# Table of mean nearest-neighbour distance and surface energy: films with (0001) faces

This table holds calculated mean nearest-neighbour distance and surface energy for 15 films with (0001) faces. The method is MACE-MPA-0, and the program is MACE 0.3.16.

| crystal | crystal structure | film | mean nearest-neighbour distance (Å) | surface energy (J/m²) |
|---|---|---|---|---|
| Na3Sb(0001) | P6_3/mmc | 9.5 Å | 3.1285 | 0.25 |
| Rh2O3(0001) | R-3c | 14.0 Å | 1.9977 | 0.80 |
| MgSiO3(0001) | R-3 | 9.2 Å | 1.8242 | 1.01 |
| Co(0001) | hcp | 11.9 Å | 2.4441 | 2.27 |
| Sc2O3(0001) | P-3m1 | 16.6 Å | 2.1225 | 0.52 |
| TiNi3(0001) | P6_3/mmc | 6.2 Å | 2.5285 | 1.89 |
| Zr(0001) | hcp | 12.8 Å | 3.1152 | 1.46 |
| Pt2Si3(0001) | P6_3/mmc | 12.1 Å | 2.4348 | 1.31 |
| Ti(0001) | hcp | 9.3 Å | 2.7776 | 1.87 |
| Fe2Ni(0001) | CdI2 type | 7.2 Å | 2.3669 | 2.54 |
| GaInO3(0001) | R-3 | 14.1 Å | 2.0064 | 1.20 |
| Sr3CrN3(0001) | P6_3/m | 5.2 Å | 2.0761 | 0.47 |
| MgO(0001) | P6_3/mmc | 10.6 Å | 2.0183 | 0.76 |
| GdCl3(0001) | P6_3/m | 4.1 Å | 2.7560 | 0.00 |
| Cu3Sn(0001) | P6_3/mmc | 8.6 Å | 2.6466 | 0.84 |

Sorting by mean nearest-neighbour distance leaves the surface energy without a clear pattern. Mean nearest-neighbour distance barely separates Ti(0001) from GdCl3(0001) (2.7776 Å, 2.7560 Å). Surface energy does: 1.87 J/m² against 0.00 J/m².